The values in the table were not taken from experiment but calculated with PBEsol in Quantum ESPRESSO 7.5: they gave the density of states near the Fermi level, Fermi velocity and density of 7 crystals that contain nitrogen.

| crystal | structure | DOS within 0.2 eV of the Fermi level (states/eV per atom) | mean Fermi velocity (×10⁵ m/s) | density (g/cm³) |
|---|---|---|---|---|
| VWN2 | Imm2 | 0.5 | 4.1 | 11.801 |
| TaCrN2 | P-6m2 | 0.6 | 2.1 | 11.510 |
| TiWN | P3m1 | 0.4 | 5.4 | 11.409 |
| Ga2SbN | R3m | 0.4 | 6.0 | 6.207 |
| NbVCN | P-6m2 | 0.5 | 4.6 | 6.196 |
| MnN | wurtzite | 0.8 | 2.8 | 6.031 |
| SrN2 | I4/mmm | 0.5 | 5.3 | 4.348 |

Reading down the column, we found the highest density for VWN2 (11.801 g/cm³) and the lowest density for SrN2 (4.348 g/cm³). Knowing the Fermi velocity of a crystal in this set did not tell us much about its density. A useful comparison was that of TiWN with SrN2. Their Fermi velocities of 5.4 ×10⁵ m/s and 5.3 ×10⁵ m/s were almost equal, while their densities of 11.409 g/cm³ and 4.348 g/cm³ were not.